## Results for sheets that contain niobium: work function and layer spacing

This table holds work function and layer spacing for 6 sheets that contain niobium. The values come from rev-vdW-DF2 calculations run in CP2K.

```
crystal,form,work function (eV),layer spacing (Å)
NbSe2,"turned 180°, Se over a hollow",5.77,6.3759
TaNbSe2S2,2 layers,5.97,6.2992
NbS2,4 layers,6.30,6.0647
Nb3MoS8,2 layers,6.25,6.0505
NbWS4,2 layers,6.11,6.0398
HfNbS4,4 layers,5.70,5.8291
```

Sorting the crystals by work function leaves the layer spacings without a clear trend. The largest work function in the table belongs to NbS2, at 6.30 eV. At the other end is HfNbS4, with 5.70 eV.